Below are 14 crystals of space group P-62m that contain germanium. Their mean nearest-neighbour distance and density come from PET-OMAD-S calculations carried out in UPET. Only the mean atomic mass is taken from the formula. The other values are calculated.

| crystal | mean atomic mass (u) | mean nearest-neighbour distance (Å) | density (g/cm³) |
|---|---|---|---|
| Mg2Ge | 40.4 | 2.75 | 3.395 |
| Y10Si3Ge3 | 74.5 | 2.93 | 5.133 |
| CaCdGe | 75.0 | 2.86 | 5.590 |
| CaAgGe | 73.5 | 2.81 | 5.902 |
| ScRuGe | 72.9 | 2.58 | 7.686 |
| TiPdGe | 75.6 | 2.55 | 8.247 |
| NbCrGe | 72.5 | 2.50 | 8.405 |
| PdMoGe | 91.7 | 2.49 | 10.256 |
| Pd2Ge | 95.2 | 2.52 | 10.755 |
| TiWGe | 101.4 | 2.58 | 10.934 |
| HfRhGe | 118.0 | 2.60 | 12.254 |
| TaPdGe | 120.0 | 2.55 | 12.860 |
| Pt6Si2Ge | 144.4 | 2.43 | 16.374 |
| Pt2Ge | 154.3 | 2.48 | 16.876 |

A higher density tends to go with a smaller mean nearest-neighbour distance in this table. HfRhGe and NbCrGe go against this tendency: HfRhGe has the higher density (12.254 g/cm³ against 8.405 g/cm³), yet its mean nearest-neighbour distance, 2.60 Å, is larger than that of NbCrGe, 2.50 Å. A second case of this kind involves TaPdGe and PdMoGe. Here TaPdGe has the higher density (12.860 g/cm³ versus 10.256 g/cm³), and still the mean nearest-neighbour distance of TaPdGe, 2.55 Å, is larger than that of PdMoGe, 2.49 Å. The largest mean nearest-neighbour distance belongs to Y10Si3Ge3, at 2.93 Å. The smallest belongs to Pt6Si2Ge, at 2.43 Å.